## Results on maximum gap near the Fermi level and distance to the site's neighbours for point defects in crystals that contain phosphorus

Calculations with PBEsol in GPAW have now been completed for 10 point defects in crystals that contain phosphorus, and the table presents the resulting maximum gap near the Fermi level and distance to the site's neighbours.

| crystal | crystal structure | defect | max. gap near the Fermi level (eV) | mean distance to neighbours (Å) |
|---|---|---|---|---|
| Sr3P4 | Fdd2 | Se-doped, cell of 28 atoms | 0.343 | 2.6031 |
| NbFeP | half-Heusler | 12.5% Te | 0.384 | 2.4606 |
| CdGeP2 | I-42d | Tl-doped, cell of 32 atoms | 0.473 | 2.6214 |
| Ge4P2BrCl | – | 25% C, sheet | 0.847 | 2.0364 |
| Al3InP4 | P-4m2 | Pb-doped, cell of 32 atoms | 0.871 | 2.6677 |
| Al3AsP2 | C222 | 12.5% Se | 1.105 | 2.5283 |
| P | – | Sn-doped, sheet, cell of 32 atoms | 1.194 | 2.6890 |
| Si3Ge3As2P4 | – | S-doped, sheet, cell of 36 atoms | 1.320 | 2.3293 |
| ZnCdSi2P4 | I-4 | Hg-doped, cell of 40 atoms | 1.385 | 2.5102 |
| Sr3P2O8 | R-3m | 12.5% F | 1.891 | 2.1998 |

Among all entries, the distance to the site's neighbours is largest for Sn-doped P, with 2.6890 Å, and smallest for Ge4P2BrCl with 25% C, with 2.0364 Å. For these crystals, maximum gap near the Fermi level and distance to the site's neighbours appear to vary independently of each other. A distinction can be drawn between the 3 crystals that contain germanium, with a mean distance to the site's neighbours of 2.3290 Å, and the rest, with 2.5227 Å.